The table lists the effective hole mass and band gap of 8 crystals that contain sulfur, calculated with r2SCAN+rVV10 in VASP 6.6.1. Relaxed structures from r2SCAN+D3(BJ) served as input for the calculations reported here. No calculation is required for the mean atomic mass, which is fixed by the formula.

| crystal | structure | hole mass (mₑ) | band gap (eV) | mean atomic mass (u) |
|---|---|---|---|---|
| VReMo2S8 | Imm2 | 0.8 | 0.63 | 57 |
| Bi4Sb4Te5SeS6 | Pm | 1.6 | 0.65 | 112 |
| ZrSeS | C2/m | 0.5 | 0.73 | 67 |
| W4SeS7 | Cm | 0.7 | 1.09 | 87 |
| WSeS | Cm | 0.7 | 1.10 | 98 |
| W2SeS3 | Pm | 0.7 | 1.12 | 90 |
| Ga6Te2Se3S | Cm | 0.3 | 1.17 | 79 |
| Ga4Se3S | Cm | 0.4 | 1.52 | 68 |

At the upper end of the range of band gap lies Ga4Se3S with 1.52 eV. At the lower end lies VReMo2S8 with 0.63 eV. The effective hole mass and the band gap largely run in opposite directions: the larger the band gap, the smaller the effective hole mass in most cases. Against this tendency, the effective hole mass of WSeS (0.7 mₑ) is larger than that of ZrSeS (0.5 mₑ), even though the band gap of WSeS (1.10 eV) is larger than that of ZrSeS (0.73 eV).